**Computed ionisation energy and electron affinity for a set of single layers**

Listed in the table are the ionisation energy and electron affinity of 12 single layers, computed with LAK using the VASP code. Before these calculations, the structures had been relaxed with another method, PBE.

```
crystal    ionisation energy (eV)  electron affinity (eV)
AlB3N4                      5.812                     1.4
ZrTiPt2S8                   6.435                     5.4
AsI3                        6.423                     3.9
ZrHf2TiS8                   6.750                     5.6
BiI3                        6.846                     3.8
SbI3                        6.349                     3.8
InSbTe2Se                   5.040                     4.7
TiSnS4                      6.920                     6.3
ZrSn2S6                     7.149                     5.6
MgSnI4Br2                   6.889                     5.1
HfSnSe2S2                   6.537                     6.1
WMoTe2S2                    5.015                     3.6
```

ZrSn2S6 stands out with the highest ionisation energy in the table (7.149 eV), while the lowest ionisation energy belongs to WMoTe2S2 (5.015 eV). If you sort the table by electron affinity, you will find that a larger electron affinity generally means a higher ionisation energy. Look at ZrTiPt2S8 and BiI3 to see that the rule is not strict: ZrTiPt2S8 has a larger electron affinity (5.4 eV against 3.8 eV), but a lower ionisation energy (6.435 eV against 6.846 eV). The mean ionisation energy is 6.874 eV for the 4 crystals that contain tin and 6.084 eV for all other crystals in the table.